My calculations with PBE in VASP 6.6.1 gave the electronic permittivity and minimum optical phonon frequency of the 16 crystals that contain titanium shown in the table.

```
crystal    structure  electronic relative permittivity  min. optical phonon at Γ (cm⁻¹)
TiPbSO2         P4mm                              8.52                            90.80
CaTi2SnO6     P4/mmm                              7.64                          -175.75
Hf2TiO6         Immm                              6.80                          -192.55
HfTiO4         P-4m2                              6.62                          -133.62
NaTi2BiO6         R3                              6.43                            94.72
LiLaTi2O6     P4/mmm                              6.34                          -219.37
TiTaGaO6      P4_2nm                              6.10                           -37.19
LaTiBiO6        P312                              5.60                            66.10
ZrTiGe2O6       I4mm                              5.59                          -175.00
HfTiO4        P2_1/m                              5.21                            53.06
Ba2HfTiO6       Pmm2                              5.18                          -246.97
Sr2ZrTiO6       Pmm2                              4.94                          -164.90
TiSi2SnO8       Pmmm                              4.86                          -157.70
CaTiO3          P4mm                              4.82                           139.30
Mg2HfTiO6       Pmm2                              3.81                            25.45
RbNaTiF6       F-43m                              2.09                            73.80
```

For these crystals, knowing the minimum optical phonon frequency does not tell me much about the electronic permittivity. At the top of the range for minimum optical phonon frequency is CaTiO3 with 139.30 cm⁻¹, and at the bottom is Ba2HfTiO6 with -246.97 cm⁻¹.

Where the table gives a negative phonon frequency, the frequency is really imaginary. I take this to mean that the structure is not stable in this form.